Crystals of space group Pnma that contain tellurium: density, lattice parameter b and lattice parameter a

Below, 7 crystals of space group Pnma that contain tellurium are compared by their density, lattice parameter b and lattice parameter a. Every entry is a calculated result, obtained with PBEsol in the unnamed code.

| crystal | density (g/cm³) | b (Å) | a (Å) |
|---|---|---|---|
| TlHgTe | 10.191 | 4.80 | 7.4449 |
| SnTeO4 | 4.894 | 6.07 | 9.1603 |
| InTlTe | 8.425 | 5.60 | 6.6525 |
| TlAgTe | 9.076 | 4.83 | 8.5811 |
| RbTlTe | 5.671 | 5.11 | 8.1036 |
| ThTe2 | 8.892 | 4.49 | 8.1951 |
| KTlTe | 5.728 | 5.43 | 7.3835 |

The lattice parameter a ranges from 6.6525 Å for InTlTe to 9.1603 Å for SnTeO4. No clear trend connects the density with the lattice parameter a here.